**Bismuth-doped crystals and their calculated density of states near the Fermi level and maximum atomic spin moment**

The table lists the density of states near the Fermi level and maximum atomic spin moment of 6 bismuth-doped crystals. All values were calculated with PBE in GPAW.

```
crystal	crystal structure	defect	DOS within 0.4 eV of the Fermi level (states/eV per atom)	max. spin moment of an atom (μB)
FeSe	NiAs type	Bi-doped, cell of 32 atoms	1.13	2.421
Mn2As	P4/nmm	Bi-doped, cell of 24 atoms	0.71	3.064
CoNi2S4	I4_1/amd	Bi-doped, cell of 28 atoms	0.63	0.457
Ga4FeAgSe8	C2	Bi-doped, cell of 28 atoms	0.32	3.224
MnGa2S4	–	Bi-doped, sheet, cell of 28 atoms	0.27	3.940
MnCdO2	R-3m	Bi-doped, cell of 28 atoms	0.11	4.313
```

Among these crystals, the density of states near the Fermi level is highest for Bi-doped FeSe (1.13 states/eV per atom). It is lowest for Bi-doped MnCdO2 (0.11 states/eV per atom). The table shows a tendency. The maximum atomic spin moment mostly falls as the density of states near the Fermi level grows. Bi-doped FeSe and Bi-doped CoNi2S4 form an exception. Bi-doped FeSe has the higher density of states near the Fermi level of the two, with 1.13 states/eV per atom against 0.63 states/eV per atom. Its maximum atomic spin moment, however, is larger, with 2.421 μB against 0.457 μB.